This log entry collects the transverse speed of sound, lattice parameter a and Young's modulus of 8 crystals of space group Fmmm that contain molybdenum, calculated at the PET-MAD-S 1.6 level in UPET 0.3.1.

| crystal | transverse speed of sound (km/s) | a (Å) | Young's modulus (GPa) |
|---|---|---|---|
| WMo2 | 2.9 | 3.160 | 271.32 |
| WMo6 | 3.0 | 3.160 | 262.81 |
| NbMo4 | 3.0 | 3.173 | 222.33 |
| NbMo2 | 2.8 | 3.178 | 199.08 |
| NbW2Mo2 | 2.7 | 3.182 | 241.83 |
| TaMo2 | 2.6 | 3.185 | 220.38 |
| Ta2Mo | 2.0 | 3.236 | 151.42 |
| W3Mo2Si10 | 4.6 | 4.528 | 408.26 |

On the whole, Young's modulus and transverse speed of sound rise together. Where the Young's modulus is higher, the transverse speed of sound is mostly higher too. An exception is WMo2 against NbMo4. Its Young's modulus is higher (271.32 GPa against 222.33 GPa), yet its transverse speed of sound is lower (2.9 km/s against 3.0 km/s). The highest transverse speed of sound in the table belongs to W3Mo2Si10 (4.6 km/s), the lowest transverse speed of sound to Ta2Mo (2.0 km/s). Mean transverse speed of sound: 3.3 km/s for the 4 crystals that contain tungsten, 2.6 km/s for all others.